I have now computed maximum shift of a host atom, outward shift of the neighbours and defect formation energy for 14 niobium vacancies in crystals that contain nitrogen with PET-OMat-S, running UPET 0.3.1, and the results are collected in the following table.

\begin{tabular}{lrrrrr}
\hline
crystal & crystal structure & defect & max. shift of a host atom (Å) & mean outward shift of neighbours (Å) & defect formation energy (eV) \\
\hline
Ti3Nb2CN4 & Cm & Nb vacancy (next to 2 C and 4 N), cell of 29 atoms & 0.143 & 0.020 & 2.26 \\
Hf3Nb2CN4 & R-3m & Nb vacancy, cell of 39 atoms & 0.159 & 0.023 & 1.99 \\
TiNb4CN4 & C2/m & Nb vacancy (next to 2 C and 4 N), cell of 29 atoms & 0.156 & 0.023 & 1.31 \\
Nb2N & P-31m & Nb vacancy, cell of 26 atoms & 0.100 & 0.033 & 2.31 \\
TaNbN2 & P-3m1 & Nb vacancy, cell of 31 atoms & 0.068 & 0.043 & 1.22 \\
ZrNb2CN2 & I4/mmm & Nb vacancy, cell of 29 atoms & 0.202 & 0.073 & 1.71 \\
ZrNbCN & R3m & Nb vacancy, cell of 27 atoms & 0.123 & 0.076 & 3.34 \\
Nb2MoN3 & Cmcm & Nb vacancy, cell of 35 atoms & 0.097 & 0.087 & 0.76 \\
Ta2NbN3 & Pmc2\_1 & Nb vacancy, cell of 23 atoms & 0.146 & 0.099 & 3.18 \\
ZrNbN2 & P-6m2 & Nb vacancy, cell of 35 atoms & 0.119 & 0.105 & 2.62 \\
Nb4CN3 & Fmm2 & Nb vacancy (next to 2 C and 4 N), cell of 23 atoms & 0.146 & 0.113 & 4.59 \\
TaNb2CN2 & P-6m2 & Nb vacancy, +1.5\% biaxial strain in the (0001) plane, cell of 23 atoms & 0.136 & 0.116 & 4.88 \\
Nb2CN & Pmm2 & Nb vacancy (next to 2 C and 4 N), cell of 31 atoms & 0.167 & 0.156 & 4.79 \\
Nb5C2N3 & Cm & Nb vacancy (site 5 of 5), cell of 29 atoms & 0.193 & 0.165 & 4.71 \\
\hline
\end{tabular}

Among these results, the Nb vacancy in Nb2MoN3 has the lowest defect formation energy (0.76 eV) and the Nb vacancy in TaNb2CN2 the highest defect formation energy (4.88 eV). As far as I can see, the defect formation energy tends to follow the outward shift of the neighbours: where the outward shift of the neighbours is larger, the defect formation energy is usually higher too. The trend fails for the Nb vacancy in Nb2MoN3 and the Nb vacancy in Ti3Nb2CN4. The Nb vacancy in Nb2MoN3 leads in outward shift of the neighbours, 0.087 Å to 0.020 Å, and yet its defect formation energy of 0.76 eV is lower than the 2.26 eV of the Nb vacancy in Ti3Nb2CN4.